Calculated density of states near the Fermi level, band gap, volume per atom and formation energy are given here for 8 crystals that contain selenium. The method is LDA, and the program is CP2K 2026.2.

| crystal | DOS within 0.2 eV of the Fermi level (states/eV per atom) | band gap (eV) | volume per atom (Å³) | formation energy (eV/atom) |
|---|---|---|---|---|
| NiSe (P4/nmm) | 1.0 | 0.000 | 16.110 | -0.2050 |
| Cu4HgSe2S3 (Cm) | 0.7 | 0.000 | 18.854 | -0.2235 |
| NiTeSe (P3m1) | 0.5 | 0.000 | 19.157 | -0.2194 |
| HgSe3N (C2/m) | 0.4 | 0.000 | 20.448 | 0.3634 |
| CdSe (rock salt) | 0.3 | 0.000 | 21.900 | -0.4452 |
| Al2Te2Se (R-3m) | 0.3 | 0.000 | 24.590 | -0.4875 |
| ScSe (zinc blende) | 0.6 | 0.000 | 25.740 | -1.3295 |
| Cd4SnTe4Se (R3m) | 0.2 | 0.000 | 26.293 | -0.2985 |

- Where the volume per atom is larger, the density of states near the Fermi level is usually lower.
- Compare ScSe with HgSe3N. The volume per atom of ScSe is larger: 25.740 Å³ against 20.448 Å³. The density of states near the Fermi level of ScSe is higher: 0.6 states/eV per atom against 0.4 states/eV per atom.
- Of the crystals in the table, Cd4SnTe4Se has the largest volume per atom, at 26.293 Å³. The smallest volume per atom belongs to NiSe, at 16.110 Å³.